Table of density, minimum direct gap and formation energy for crystals of space group P4/mbm

The following table holds calculated values of the density, minimum direct gap and formation energy for 10 crystals of space group P4/mbm. The calculations were done with r2SCAN in VASP 6.6.1.

```
crystal,density (g/cm³),minimum direct gap (eV),formation energy (eV/atom)
Na3SiH7,1.542,2.954,-0.170
K3SiH7,1.663,3.583,-0.252
K3SiCl7,2.207,3.935,-1.771
Rb3SiH7,2.779,3.554,-0.249
K3SiBr7,3.245,2.307,-1.484
RbAlF4,3.821,8.327,-3.679
CsGeI3,4.623,0.592,-1.054
SrZrO3,5.381,4.012,-3.628
Cs3PtF5,5.518,3.264,-2.453
LiTaO3,6.888,3.227,-2.871
```

A tendency can be seen for the formation energy to be lower where the density is higher. Against this tendency, Cs3PtF5 has a higher density than RbAlF4 (5.518 g/cm³ against 3.821 g/cm³) and still a higher formation energy (-2.453 eV/atom against -3.679 eV/atom). Another case of this kind is given by CsGeI3 and K3SiCl7. The density of CsGeI3 is higher, at 4.623 g/cm³ against 2.207 g/cm³, but the formation energy of CsGeI3 is higher, with -1.054 eV/atom compared with -1.771 eV/atom for K3SiCl7. The 5 crystals that contain silicon have a mean density of 2.287 g/cm³, and the others one of 5.246 g/cm³. When one element is exchanged for heavier members of the same group, as in Na3SiH7 1.542 g/cm³, K3SiH7 1.663 g/cm³, Rb3SiH7 2.779 g/cm³, the density rises at each step.